### Calculated Poisson's ratio and formation energy of crystals of space group R3m

The table lists the Poisson's ratio and formation energy of 9 crystals of space group R3m, calculated with PBE in VASP.

```json
[
  {"crystal": "BaTiO3", "Poisson's ratio": 0.3105, "formation energy (eV/atom)": -3.098},
  {"crystal": "MgGa2O4", "Poisson's ratio": 0.2917, "formation energy (eV/atom)": -2.120},
  {"crystal": "Na3LiBr3Cl", "Poisson's ratio": 0.3981, "formation energy (eV/atom)": -1.641},
  {"crystal": "MgCdSe2", "Poisson's ratio": 0.3457, "formation energy (eV/atom)": -0.934},
  {"crystal": "MgCdTe2", "Poisson's ratio": 0.3354, "formation energy (eV/atom)": -0.665},
  {"crystal": "Al4As3P", "Poisson's ratio": 0.2548, "formation energy (eV/atom)": -0.517},
  {"crystal": "Cd3Hg2Te5", "Poisson's ratio": 0.3378, "formation energy (eV/atom)": -0.336},
  {"crystal": "Cu3AgSO", "Poisson's ratio": 0.4242, "formation energy (eV/atom)": -0.247},
  {"crystal": "ZnGeN2", "Poisson's ratio": 0.2820, "formation energy (eV/atom)": -0.007}
]
```

The highest formation energy in the table belongs to ZnGeN2, the lowest formation energy to BaTiO3. Knowing the Poisson's ratio of a crystal here says little about its formation energy. Among the crystals, 3 contain oxygen. Their formation energies average -1.822 eV/atom, those of the others -0.683 eV/atom.